Using VASP 6.6.1 with r2SCAN, we obtained the maximum atomic spin moment and substitution energy of 11 point defects in crystals that contain sulfur, listed below.

```
crystal,crystal structure,defect,max. spin moment of an atom (μB),substitution energy (eV)
BaNa2S2,P-3m1,"As-doped, cell of 30 atoms",0.34,3.38
Mg2Zn3S5,R3m,"Sb-doped, cell of 40 atoms",0.27,5.29
NaAlTeS,Pmm2,"As-doped, cell of 32 atoms",0.31,0.55
CuAsS,Pnma,"Mn-doped, cell of 24 atoms",4.24,-0.21
Cu2ZnSnS4,I-4,"Co-doped, cell of 32 atoms",2.31,0.76
MgCdSeS,Pmm2,"P-doped, cell of 32 atoms",0.30,2.92
ZnAg2SiS4,Pc,"As-doped, cell of 32 atoms",0.27,1.99
ZrSn3S8,R-3m,"P-doped, cell of 24 atoms",0.30,2.08
SiS2,I-42d,"Bi-doped, cell of 48 atoms",0.14,2.83
ZnS,P6_3mc,"As-doped, cell of 48 atoms",0.34,4.25
Sn4Se3S5,R3m,"Al-doped, cell of 24 atoms",0.18,-0.60
```

Here the maximum atomic spin moment and the substitution energy appear largely unrelated.